This table holds calculated minimum direct gap and ionisation energy for 9 sheets that contain cadmium. The calculations used LDA as implemented in GPAW 26.7.0. The structures used here were first relaxed with PBE+D3(BJ).

```
crystal	form	minimum direct gap (eV)	ionisation energy (eV)
CdCl2	turned 180°, Cl over Cd	3.544	8.2
ZnCd2Cl6	2 layers	3.664	8.2
MgCdCl4	2 layers	3.883	8.2
CdHgCl4	2 layers	2.446	7.8
CdI2	parallel, I over a deeper I	2.526	6.3
CdPb3O4	2 layers	1.532	4.3
CdPbI4	single layer	2.594	6.1
ZnCdCl4	3 layers	3.618	8.1
TiCdCl6	single layer	1.962	8.0
```

- A higher ionisation energy mostly goes with a larger minimum direct gap in this table.
- One case against the trend: for TiCdCl6 the ionisation energy is 8.0 eV and the minimum direct gap is 1.962 eV, for CdPbI4 the ionisation energy is 6.1 eV and the minimum direct gap is 2.594 eV. The higher ionisation energy here comes with the smaller minimum direct gap.
- Mean minimum direct gap: 3.186 eV for the 6 crystals that contain chlorine, 2.217 eV for the rest.
- The ionisation energy of ZnCdCl4 and of TiCdCl6 is almost equal, 8.1 eV against 8.0 eV. The minimum direct gap is not: 3.618 eV against 1.962 eV.
- CdPb3O4 sits at the bottom in minimum direct gap with 1.532 eV. MgCdCl4 sits at the top with 3.883 eV.